The workflow computed density, maximum zone-centre phonon frequency without LO shift and lattice parameter a for 9 crystals of space group F-43m. It used LDA as the method and Quantum ESPRESSO 7.5 as the program. The results are collected in the following table. The mean atomic mass is not a calculated result. It follows directly from the chemical formula.

\begin{tabular}{lrrrr}
\hline
crystal & density (g/cm³) & max. phonon at Γ, no LO shift (cm⁻¹) & a (Å) & mean atomic mass (u) \\
\hline
ZrSiO4 & 2.2 & 1068 & 8.20 & 31 \\
TiAlAgIr & 10.7 & 282 & 6.16 & 94 \\
ZrMnIrGe & 12.0 & 228 & 6.11 & 103 \\
TiMnIrGe & 11.9 & 252 & 5.89 & 92 \\
TiAlCuIr & 10.2 & 311 & 5.99 & 83 \\
BaNaZrTaO6 & 6.7 & 900 & 8.07 & 53 \\
TiAlIrRu & 11.4 & 334 & 5.99 & 92 \\
HfSiO4 & 3.3 & 1089 & 8.16 & 45 \\
HfMnIrGe & 14.7 & 231 & 6.09 & 125 \\
\hline
\end{tabular}

Sorting by density gives a rough picture of the maximum zone-centre phonon frequency without LO shift. Crystals with a higher density mostly have a lower maximum zone-centre phonon frequency without LO shift. Compare TiAlIrRu with TiAlAgIr. The density is 11.4 g/cm³ for TiAlIrRu and 10.7 g/cm³ for TiAlAgIr, so it is higher for TiAlIrRu. The maximum zone-centre phonon frequency without LO shift is 334 cm⁻¹ for TiAlIrRu and 282 cm⁻¹ for TiAlAgIr, which is higher for TiAlIrRu. Of the crystals in the table, 3 contain oxygen. Their mean maximum zone-centre phonon frequency without LO shift is 1019 cm⁻¹. For the rest the mean is 273 cm⁻¹. The maximum zone-centre phonon frequency without LO shift is highest for HfSiO4 (1089 cm⁻¹) and lowest for ZrMnIrGe (228 cm⁻¹). Along the series TiMnIrGe 252 cm⁻¹, ZrMnIrGe 228 cm⁻¹, HfMnIrGe 231 cm⁻¹, one element is replaced by a heavier member of its group. The maximum zone-centre phonon frequency without LO shift changes direction within the series.

Calculations of this kind do not establish that a crystal can be made. Some of the crystals here exist only on paper.